## Poisson's ratio, Young's modulus and elastic constant C12 of crystals that contain zirconium

Each of the 12 crystals that contain zirconium in the table was calculated with PBEsol using the unnamed plane-wave code, and the columns give their Poisson's ratio, Young's modulus and elastic constant C12.

```
crystal    structure  Poisson's ratio  Young's modulus (GPa)  C12 (GPa)
ZrNbMo2N4     P4/mmm            0.375                  242.7      365.5
Zr2HfCN2        P3m1            0.222                  436.9      133.5
Zr2HfCN2      I4/mmm            0.217                  447.1      182.7
Zr2VN3        I4/mmm            0.260                  358.5      202.0
Lu2Zr2O7       Fd-3m            0.280                  235.6      107.1
ZrHfS4         I-4m2            0.251                   85.2       35.2
ZrCo6Si6      P6/mmm            0.238                  346.3      108.7
ZrSF2         P4/mmm            0.303                  111.8       11.1
Zr2Ta2VN5      P-6m2            0.239                  466.7      184.4
ZrHfN2         P-6m2            0.250                  406.7      151.1
ZrAlCu2      Heusler            0.337                  139.2      119.7
ZrPtGe2       P4/nmm            0.268                  200.1      128.2
```

As a rule, though not always, a crystal with a higher elastic constant C12 also has a higher Young's modulus. ZrNbMo2N4 and Zr2HfCN2 (P3m1) go against this trend. ZrNbMo2N4 has the higher elastic constant C12 of the two (365.5 GPa against 133.5 GPa), yet its Young's modulus, 242.7 GPa, is lower than that of Zr2HfCN2 (P3m1), 436.9 GPa. A further exception is found for Zr2VN3 and Zr2HfCN2 (I4/mmm). The elastic constant C12 of Zr2VN3 is higher (202.0 GPa against 182.7 GPa), yet its Young's modulus is lower (358.5 GPa against 447.1 GPa). Of the crystals listed, ZrNbMo2N4 has the highest elastic constant C12, 365.5 GPa, and ZrSF2 the lowest, 11.1 GPa.